The table lists the minimum optical phonon frequency, mean nearest-neighbour distance and shear modulus of 10 crystals of space group Cm that contain selenium, calculated with Stillinger-Weber in LAMMPS 22 Jul 2025.

```json
[
  {"crystal": "Cd5SeS4", "min. optical phonon at Γ (cm⁻¹)": 88.3, "mean nearest-neighbour distance (Å)": 2.53, "shear modulus (GPa)": 39},
  {"crystal": "Zn5Cd3Se3S5", "min. optical phonon at Γ (cm⁻¹)": 58.2, "mean nearest-neighbour distance (Å)": 2.41, "shear modulus (GPa)": 34},
  {"crystal": "Zn6TeSe3S2", "min. optical phonon at Γ (cm⁻¹)": 71.9, "mean nearest-neighbour distance (Å)": 2.42, "shear modulus (GPa)": 33},
  {"crystal": "Cd2HgSeS2", "min. optical phonon at Γ (cm⁻¹)": 79.8, "mean nearest-neighbour distance (Å)": 2.54, "shear modulus (GPa)": 32},
  {"crystal": "Cd7HgSe8", "min. optical phonon at Γ (cm⁻¹)": 64.9, "mean nearest-neighbour distance (Å)": 2.62, "shear modulus (GPa)": 30},
  {"crystal": "Zn5SeS4", "min. optical phonon at Γ (cm⁻¹)": 95.5, "mean nearest-neighbour distance (Å)": 2.36, "shear modulus (GPa)": 29},
  {"crystal": "Zn3CdHg2Se6", "min. optical phonon at Γ (cm⁻¹)": 44.8, "mean nearest-neighbour distance (Å)": 2.51, "shear modulus (GPa)": 26},
  {"crystal": "Hg5SeS4", "min. optical phonon at Γ (cm⁻¹)": 53.1, "mean nearest-neighbour distance (Å)": 2.54, "shear modulus (GPa)": 23},
  {"crystal": "Zn2Hg3Se2S3", "min. optical phonon at Γ (cm⁻¹)": 51.4, "mean nearest-neighbour distance (Å)": 2.43, "shear modulus (GPa)": 22},
  {"crystal": "Hg4TeSe3", "min. optical phonon at Γ (cm⁻¹)": 42.4, "mean nearest-neighbour distance (Å)": 2.65, "shear modulus (GPa)": 17}
]
```

A higher minimum optical phonon frequency tends to go with a higher shear modulus. Not all crystals follow this. Zn5SeS4 has a higher minimum optical phonon frequency than Zn5Cd3Se3S5 (95.5 cm⁻¹ against 58.2 cm⁻¹) but a lower shear modulus (29 GPa against 34 GPa).